# Crystals of space group Cm: Debye temperature, shear modulus, minimum direct gap and density

Calculated values (r2SCAN, the unnamed code) of the Debye temperature, shear modulus, minimum direct gap and density are listed for 13 crystals of space group Cm.

```
crystal,elastic Debye temperature (K),shear modulus (GPa),minimum direct gap (eV),density (g/cm³)
YSc4InN6,720.63,135,1.330,5.324
Ga4SbAsP2,362.13,47,0.458,4.876
Sn4TeSe2S5,251.55,25,0.382,4.905
B4SbAsP2,736.60,133,1.221,4.577
ZrTiPb2O6,315.53,40,3.210,7.807
HgCdTe2,146.54,14,0.174,6.667
HfTi2Pb3O9,315.96,44,3.011,8.675
AlGaIn2AsP3,353.85,41,1.291,4.356
Al4SbAsP2,424.45,44,1.192,3.286
ZnCdTe2,191.01,19,1.368,5.663
Mg2HgSeS2,231.85,18,2.014,4.369
Li2GeSe3,189.12,10,0.156,3.726
HgCdSe2,158.43,14,0.184,6.696
```

Debye temperature and shear modulus mostly rise together: a higher Debye temperature usually means a higher shear modulus. Counterexample: Li2GeSe3 and HgCdTe2. Debye temperature: 189.12 K and 146.54 K. Shear modulus: 10 GPa and 14 GPa. So Li2GeSe3 has the higher Debye temperature and yet the lower shear modulus. Shear modulus: maximum 135 GPa (YSc4InN6), minimum 10 GPa (Li2GeSe3).